Listed below are 10 point defects in crystals that contain chlorine, each with its change in volume per atom, distance to the site's neighbours and maximum gap near the Fermi level, all calculated with r2SCAN as implemented in GPAW.

| crystal | crystal structure | defect | change in volume (%) | mean distance to neighbours (Å) | max. gap near the Fermi level (eV) |
|---|---|---|---|---|---|
| KCl | rock salt | 25% O | -6.55 | 3.073 | 3.775 |
| InCl | Cmcm | S-doped, cell of 24 atoms | -5.07 | 2.813 | 0.730 |
| Cs2SnCl6 | Fm-3m | 25% Ba | -3.93 | 3.545 | 2.383 |
| CsCl | rock salt | Ba-doped, cell of 32 atoms | -1.62 | 3.149 | 5.296 |
| TlCl | Cmcm | 25% Pb, −0.5% biaxial strain in the (100) plane | -0.45 | 3.358 | 1.567 |
| RbCl | R-3m | 25% Ba, +1% biaxial strain in the (111) plane | -0.31 | 3.439 | 5.426 |
| AgCl | rock salt | 25% Mg | 2.66 | 2.799 | 1.183 |
| PbCl2 | Pnma | 25% Sb | 3.57 | 3.057 | 2.025 |
| CaCl2 | Pnnm | 25% Sb | 3.59 | 2.879 | 1.950 |
| SrCl2 | fluorite | 25% Se | 4.70 | 3.146 | 3.767 |

The distance to the site's neighbours and the change in volume per atom show no discernible correlation here. With a distance to the site's neighbours of 2.813 Å, S-doped InCl closely matches AgCl with 25% Mg (2.799 Å), but the change in volume per atom of S-doped InCl, -5.07 %, is clearly distinct from the 2.66 % of AgCl with 25% Mg. The change in volume per atom is largest for SrCl2 with 25% Se, at 4.70 %, and smallest for KCl with 25% O, at -6.55 %.